**Calculated density of states near the Fermi level, basal-plane product of resistivity and mean free path and lattice parameter c for crystals of the CdI2 type that contain silicon**

This table holds calculated density of states near the Fermi level, basal-plane product of resistivity and mean free path and lattice parameter c for 6 crystals of the CdI2 type that contain silicon. The method was r2SCAN, and the unnamed program.

```
crystal  DOS within 0.2 eV of the Fermi level (states/eV per atom)  basal-plane product of resistivity and mean free path (×10⁻¹⁶ Ω m²)   c (Å)
CaSi2                                                         0.16                                                               33.656  4.9277
SrSi2                                                         0.17                                                               35.048  5.1578
CdSi2                                                         0.21                                                               15.905  4.9539
BaSi2                                                         0.28                                                               25.235  5.3781
Ta2Si                                                         0.36                                                               16.061  5.4479
Nb2Si                                                         0.48                                                               11.036  5.3135
```

Of all entries, SrSi2 has the largest basal-plane product of resistivity and mean free path (35.048 ×10⁻¹⁶ Ω m²) and Nb2Si the smallest (11.036 ×10⁻¹⁶ Ω m²). As a tendency, the crystals whose density of states near the Fermi level is higher show a smaller basal-plane product of resistivity and mean free path.

An exception is found in SrSi2 and CaSi2: the density of states near the Fermi level of SrSi2 is higher (0.17 states/eV per atom against 0.16 states/eV per atom), but its basal-plane product of resistivity and mean free path of 35.048 ×10⁻¹⁶ Ω m² is larger than the 33.656 ×10⁻¹⁶ Ω m² of CaSi2. The basal-plane product of resistivity and mean free path follows no single direction in the series CaSi2 33.656 ×10⁻¹⁶ Ω m², SrSi2 35.048 ×10⁻¹⁶ Ω m², BaSi2 25.235 ×10⁻¹⁶ Ω m², in which one element descends its group.